Table of maximum atomic spin moment, gap between filled and empty levels and outward shift of the neighbours for fluorine vacancies in crystals that contain fluorine

I computed the maximum atomic spin moment, gap between filled and empty levels and outward shift of the neighbours of 14 fluorine vacancies in crystals that contain fluorine at the PBEsol level with GPAW 26.7.0, and the table below summarizes the values.

```
crystal   crystal structure                                                   defect  max. spin moment of an atom (μB)  gap between filled and empty levels (eV)  mean outward shift of neighbours (Å)
MnFe3F8                Cmmm                F vacancy (site 1 of 3), cell of 23 atoms                              4.45                                      0.00                                −0.398
MnNiF4                 Cmmm      F vacancy (next to 2 Mn and 1 Ni), cell of 23 atoms                              4.36                                      0.19                                −0.156
Cs2PtF6               Fm-3m                              F vacancy, cell of 35 atoms                              0.56                                      0.98                                −0.127
CoF2               P4_2/mnm                              F vacancy, cell of 23 atoms                              2.62                                      0.05                                −0.125
K2NiF4               I4/mmm               F vacancy (next to 1 Ni), cell of 27 atoms                              1.58                                      0.07                                −0.117
FeF2               P4_2/mnm                              F vacancy, cell of 23 atoms                              3.50                                      0.00                                −0.095
NaBF4                  Cmcm                F vacancy (site 1 of 2), cell of 35 atoms                              0.13                                      1.67                                −0.083
K2GeF6                P-3m1                              F vacancy, cell of 26 atoms                              0.23                                      0.78                                −0.077
LuYF6                  P2/m  F vacancy (next to 3 F, 2 Lu and 1 Y), cell of 31 atoms                              0.10                                      0.80                                −0.050
AlF3                   R-3c                              F vacancy, cell of 31 atoms                              0.10                                      1.24                                −0.032
Cs2MnF6               Fm-3m                              F vacancy, cell of 35 atoms                              3.49                                      0.99                                −0.026
Sr3CaHF7               Amm2                F vacancy (site 2 of 5), cell of 23 atoms                              0.03                                      0.89                                 0.001
BaSrF4               P4/mmm                              F vacancy, cell of 23 atoms                              0.03                                      0.34                                 0.004
Mg3NiF8                P2/m                F vacancy (site 1 of 4), cell of 23 atoms                              1.41                                      0.00                                 0.187
```

Averaged over the 3 crystals that contain manganese, the maximum atomic spin moment is 4.10 μB. For the remaining crystals, the mean is 0.94 μB. Looking at the maximum atomic spin moments and outward shifts of the neighbours together, a larger maximum atomic spin moment is mostly accompanied by a smaller outward shift of the neighbours. For the F vacancy in Mg3NiF8 and the F vacancy in LuYF6, the trend is reversed: the F vacancy in Mg3NiF8 has the larger maximum atomic spin moment of the two (1.41 μB and 0.10 μB), but the outward shift of the neighbours of the F vacancy in Mg3NiF8 (0.187 Å) is larger than that of the F vacancy in LuYF6 (−0.050 Å). The comparison of the F vacancy in Cs2MnF6 with the F vacancy in Cs2PtF6 gives another exception. The maximum atomic spin moment of the F vacancy in Cs2MnF6, 3.49 μB, is larger than the 0.56 μB of the F vacancy in Cs2PtF6, whereas the outward shift of the neighbours of the F vacancy in Cs2MnF6, −0.026 Å, is larger than the −0.127 Å of the F vacancy in Cs2PtF6.